# Table of Debye temperature, mean nearest-neighbour distance and elastic constant C44 for crystals of space group P4/mmm

The table lists the Debye temperature, mean nearest-neighbour distance and elastic constant C44 of 8 crystals of space group P4/mmm, calculated with CHGNet 0.3.0 in the chgnet package.

```
crystal    elastic Debye temperature (K)  mean nearest-neighbour distance (Å)  C44 (GPa)
CuAu                                 145                                 2.71         23
Ta3Mo                                173                                 2.84         28
CuSnPF                               212                                 2.28          1
W3Mo                                 249                                 2.76         64
La2AlRuO6                            351                                 2.07         21
Ba2VBiO6                             365                                 2.19         36
Ca2VGeO6                             586                                 2.05         78
SrTiAl2O6                            693                                 1.98         83
```

The largest mean nearest-neighbour distance in the table belongs to Ta3Mo, at 2.84 Å, and the smallest to SrTiAl2O6, at 1.98 Å. Across the table, the mean nearest-neighbour distance tends to be smaller in crystals whose Debye temperature is higher. The tendency does not hold for Ta3Mo and CuAu. Although the Debye temperature of Ta3Mo, 173 K, is higher than that of CuAu, 145 K, its mean nearest-neighbour distance of 2.84 Å is larger than the 2.71 Å of CuAu.